Using Quantum ESPRESSO 7.5 with PBE, I calculated the maximum gap near the Fermi level and substitution energy of 11 fluorine-doped crystals that contain oxygen, and these are the values.

| crystal | crystal structure | defect | max. gap near the Fermi level (eV) | substitution energy (eV) |
|---|---|---|---|---|
| GeO2 | P4_2/mnm | F-doped, cell of 24 atoms | 0.665 | 0.595 |
| InHO2 | Pmn2_1 | F-doped, cell of 32 atoms | 1.562 | −0.308 |
| MgAl2O4 | R3m | F-doped, cell of 28 atoms | 3.810 | 2.554 |
| Ta2Pb2O7 | Fd-3m | F-doped, cell of 44 atoms | 2.374 | −0.767 |
| Sc2GaInO6 | Cm | F-doped, cell of 30 atoms | 2.341 | 0.343 |
| MgZn2CdO4 | P3m1 | F-doped, cell of 32 atoms | 0.311 | −0.365 |
| GaInCdO4 | Imma | F-doped, cell of 28 atoms | 0.857 | −0.520 |
| ZrTi2Pb3O9 | P4mm | F-doped, cell of 30 atoms | 2.148 | −0.126 |
| SiO2 | C2 | F-doped, cell of 24 atoms | 3.351 | 2.724 |
| Mg3ZnO4 | P2_1/m | F-doped, cell of 32 atoms | 2.596 | 1.156 |
| MgO | I4/mmm | F-doped, −1.2% biaxial strain in the (001) plane, cell of 32 atoms | 4.144 | 2.785 |

Crystals with a larger maximum gap near the Fermi level mostly have a higher substitution energy as well. One exception is F-doped Ta2Pb2O7: its maximum gap near the Fermi level is larger than that of F-doped GeO2 (2.374 eV against 0.665 eV), yet its substitution energy is lower (−0.767 eV against 0.595 eV). The maximum gap near the Fermi level ranges from 0.311 eV for F-doped MgZn2CdO4 to 4.144 eV for F-doped MgO.